## Calculated longitudinal speed of sound and effective electron mass of crystals that contain aluminium

For 17 crystals that contain aluminium, the longitudinal speed of sound and effective electron mass were calculated with r2SCAN using GPAW, and the results are collected in the table below.

| crystal | longitudinal speed of sound (km/s) | electron mass (mₑ) |
|---|---|---|
| GaAlAs2 (R3m) | 5.53 | 0.09 |
| Al4Cu2AsPSe4 (C222) | 5.40 | 0.26 |
| AlAs (wurtzite) | 6.04 | 0.31 |
| Zn2AlAgS4 (I-42m) | 5.33 | 0.22 |
| Al3GaSb2As2 (Pm) | 5.12 | 0.12 |
| Al4SbAs3 (P-43m) | 5.69 | 0.20 |
| Al2AgAsSe2 (I-4m2) | 4.56 | 0.18 |
| Al3GaOs2 (C2) | 5.92 | 0.55 |
| AlGaAg2S4 (I-4) | 4.76 | 0.21 |
| Al2CuAsSe2 (I-4m2) | 5.21 | 0.20 |
| Al2SbAs (P-4m2) | 5.37 | 0.19 |
| AlP (wurtzite) | 8.19 | 0.32 |
| Al4Bi2SbAs (P-42m) | 4.31 | 0.07 |
| AlCd2AgS4 (I-42m) | 4.55 | 0.20 |
| AlAs (zinc blende) | 6.08 | 0.31 |
| GaAlSb2 (P-4m2) | 4.54 | 0.13 |
| AlIn2P3 (I-4m2) | 5.62 | 0.14 |

The longitudinal speed of sound ranges from 4.31 km/s for Al4Bi2SbAs to 8.19 km/s for AlP. Crystals with a larger effective electron mass tend to have a higher longitudinal speed of sound as well, although the relation is not strict. AlCd2AgS4 departs from this tendency: its effective electron mass is larger than that of GaAlAs2 (0.20 mₑ against 0.09 mₑ), yet its longitudinal speed of sound is lower (4.55 km/s against 5.53 km/s). A further exception is found for AlGaAg2S4 and AlIn2P3. Although AlGaAg2S4 has the larger effective electron mass (0.21 mₑ against 0.14 mₑ), its longitudinal speed of sound of 4.76 km/s is lower than that of AlIn2P3, which is 5.62 km/s. The mean longitudinal speed of sound is 6.40 km/s for the 3 crystals that contain phosphorus and 5.21 km/s for those that do not.